## Films with (100) faces: ionisation energy, minimum direct gap and electron affinity

VASP 6.6.1 calculations with rev-vdW-DF2 gave the ionisation energy, minimum direct gap and electron affinity of the 7 films with (100) faces in the table. Before the property calculations, each structure was relaxed with PBE.

| crystal | crystal structure | film | ionisation energy (eV) | minimum direct gap (eV) | electron affinity (eV) |
|---|---|---|---|---|---|
| SnSiO4(100) | Pmn2_1 | 9.0 Å | 6.58 | 0.28 | 6.3 |
| ZrHfO4(100) | Pmmn | 7.2 Å | 6.22 | 3.59 | 2.7 |
| BaBrCl(100) | P4/nmm | 7.4 Å | 7.24 | 4.57 | 2.7 |
| NbCuO3(100) | C2/m | 10.2 Å | 5.77 | 1.39 | 4.4 |
| HfO2(100) | P4_2/nmc | 10.8 Å | 6.05 | 3.66 | 2.4 |
| In2SbAs(100) | Pmn2_1 | 9.1 Å | 4.88 | 0.65 | 4.2 |
| TiSnO4(100) | Cmmm | 10.0 Å | 7.70 | 0.96 | 6.8 |

A larger electron affinity generally goes with a smaller minimum direct gap here, though not in every case. Not every pair fits. Although the electron affinity of BaBrCl(100) is larger than that of HfO2(100) (2.7 eV, 2.4 eV), its minimum direct gap, 4.57 eV, is larger than the 3.66 eV of HfO2(100).